The values below were calculated, not measured. They cover Young's modulus, maximum zone-centre phonon frequency without LO shift and elastic constant C13 for 9 crystals that contain scandium and were obtained with PET-OMAD-S in UPET.

```
crystal,structure,Young's modulus (GPa),"max. phonon at Γ, no LO shift (cm⁻¹)",C13 (GPa)
Sc2Fe,I4/mcm,60,255.1,60.4
YSc4N5,R-3m,368,643.4,88.4
CaSc2Sn2,P4mm,29,250.4,26.5
ScInN2,P4/nmm,280,581.3,125.8
Sc2AlC2,I4/mmm,234,719.3,47.4
Sc6AlN7,R-3m,370,673.4,86.1
Lu2ScZn9,P-3m1,88,217.2,45.3
ScAl2GaN4,P-42m,198,693.6,144.7
RbScS2,R-3m,79,328.7,29.9
```

The highest maximum zone-centre phonon frequency without LO shift was found for Sc2AlC2, at 719.3 cm⁻¹. The lowest maximum zone-centre phonon frequency without LO shift was that of Lu2ScZn9, at 217.2 cm⁻¹. A tendency showed between Young's modulus and maximum zone-centre phonon frequency without LO shift: the two mostly rose together. The comparison of YSc4N5 with Sc2AlC2 ran the other way. With 368 GPa against 234 GPa, YSc4N5 had the higher Young's modulus, yet its maximum zone-centre phonon frequency without LO shift of 643.4 cm⁻¹ was lower than the 719.3 cm⁻¹ of Sc2AlC2. Of the crystals listed, 3 contain aluminium. Their mean maximum zone-centre phonon frequency without LO shift was 695.4 cm⁻¹, that of the others 379.3 cm⁻¹.